## Crystals of space group P4/mmm that contain ruthenium: volume per atom, density and formation energy

Calculated volume per atom, density and formation energy for 14 crystals of space group P4/mmm that contain ruthenium. Method r2SCAN, program unnamed. Mean atomic mass: taken from the formula, not computed.

| crystal | volume per atom (Å³) | density (g/cm³) | formation energy (eV/atom) | mean atomic mass (u) |
|---|---|---|---|---|
| HfRu2Ge | 15.2 | 12.36 | −0.563 | 113.31 |
| Al2CoRu | 12.3 | 7.19 | −0.622 | 53.49 |
| Al5Co4Ru | 11.7 | 6.69 | −0.574 | 47.17 |
| AlRu3Mo2 | 14.2 | 10.20 | −0.207 | 87.02 |
| Sr2HfRuO6 | 13.0 | 7.05 | −2.791 | 55.08 |
| K2RuMoO6 | 11.8 | 5.20 | −1.832 | 37.12 |
| TaNbRu2 | 15.9 | 12.46 | −0.330 | 119.00 |
| Ta2AlRu3 | 14.9 | 12.84 | −0.606 | 115.35 |
| Ti3AlRu2 | 14.9 | 6.93 | −0.666 | 62.12 |
| Al5Ni2PtRu2 | 12.9 | 8.34 | −0.773 | 64.95 |
| AlRuBi2O6 | 11.5 | 9.29 | −1.470 | 64.20 |
| IrRuSi4 | 15.1 | 7.46 | −0.375 | 67.61 |
| ZrRuN2 | 11.0 | 8.29 | −0.723 | 55.08 |
| Al5Cu3Ru2 | 13.1 | 6.69 | −0.469 | 52.77 |

Range of volume per atom: from 11.0 Å³ for ZrRuN2 to 15.9 Å³ for TaNbRu2. Crystals with a higher mean atomic mass mostly have a larger volume per atom as well. Exception: AlRuBi2O6 has the higher mean atomic mass (64.20 u vs 52.77 u for Al5Cu3Ru2), but its volume per atom is smaller (11.5 Å³ vs 13.1 Å³). Averaged over the 3 crystals that contain oxygen, the volume per atom is 12.1 Å³. Over the rest it is 13.7 Å³. Calculations like these say nothing about whether each crystal can actually be made. Some of them exist only on paper.